**Point defects in crystals that contain arsenic, calculated distance to the site's neighbours and change in volume per atom**

Below are distance to the site's neighbours and change in volume per atom of 9 point defects in crystals that contain arsenic, all computed with PBE in the unnamed code.

| crystal | crystal structure | defect | mean distance to neighbours (Å) | change in volume (%) |
|---|---|---|---|---|
| TaNb3AsP3 | Pmm2 | 16.7% S | 2.5480 | −0.3 |
| Sn4As3 | R-3m | In-doped, cell of 28 atoms | 2.8262 | −0.5 |
| GaInAsP | Cm | Si-doped, cell of 36 atoms | 2.3425 | −0.9 |
| SrCu4As2 | R-3m | 12.5% S | 2.4347 | −0.6 |
| In2AsP | R3m | Se-doped, cell of 28 atoms | 2.7673 | 1.4 |
| Ga7Sb6As | R3m | Sn-doped, cell of 42 atoms | 2.6479 | 0.0 |
| Ga7Sb3As3P | P1 | Be-doped, cell of 28 atoms | 2.3650 | −2.3 |
| Zn2SiGeAs4 | I-4 | Bi-doped, cell of 32 atoms | 2.7755 | 2.8 |
| Mg6BiSbAs2 | Fmm2 | Se-doped, cell of 50 atoms | 2.8520 | 0.8 |

- The largest distance to the site's neighbours belongs to Se-doped Mg6BiSbAs2 (2.8520 Å), the smallest to Si-doped GaInAsP (2.3425 Å).
- The change in volume per atom is mostly larger where the distance to the site's neighbours is larger.
- In-doped Sn4As3 and Se-doped In2AsP break the pattern. The distance to the site's neighbours of In-doped Sn4As3 is larger (2.8262 Å against 2.7673 Å), but its change in volume per atom is smaller (−0.5 % against 1.4 %).
- For the 3 crystals that contain gallium, the mean distance to the site's neighbours comes to 2.4518 Å. The remaining crystals give 2.7006 Å.